The following table contains the lattice parameter a and lattice parameter b of 18 crystals of space group P1 that contain selenium. These values were obtained by calculation with PET-OMat-S+D3(BJ), run in UPET. The mean atomic mass was determined from the chemical formula and not from the calculations.

```
crystal          a (Å)  b (Å)  mean atomic mass (u)
Mg5Zn3Te2Se6    8.0257   8.04                    65
W4Se3S5         5.5373   6.39                    94
Re2MoSe4        6.6154   6.62                   112
SnSeS           6.5060   6.51                    77
Zn10TeSe3S6     5.5322   8.74                    61
Zn10Te3SeS6     5.6169   8.87                    65
Zn3Cd8HgSe10S2  8.1045   8.41                    90
Ga2TeSe2        6.8459   6.83                    85
Mg3Zn5Te2Se6    7.9520   7.97                    71
Mg2Cd2HgTe2Se3  6.2238   7.60                    97
AlIn3Se4        6.0950   6.19                    86
Bi6Sb2Te10SeS   8.6304   8.63                   144
InCuSeS         6.9089   6.91                    72
Al3InSe4        5.6199   6.53                    64
BiSb5Te3Se4S2   7.1822   7.18                   105
Ga4Te5Se        7.1249   7.16                   100
Te7Se5          5.6331   8.44                   107
In4Sb4Te10SeS   8.4700   8.51                   117
```

Within this table, the lattice parameter b showed no consistent dependence on the lattice parameter a. Of the crystals in the table, Zn10Te3SeS6 had the largest lattice parameter b, at 8.87 Å, and AlIn3Se4 the smallest, at 6.19 Å. The 5 crystals that contain zinc had a mean lattice parameter b of 8.41 Å, compared with 7.19 Å for the others. Although their lattice parameter a was almost identical, 5.5373 Å for W4Se3S5 and 5.6331 Å for Te7Se5, the two differed clearly in lattice parameter b, with 6.39 Å against 8.44 Å.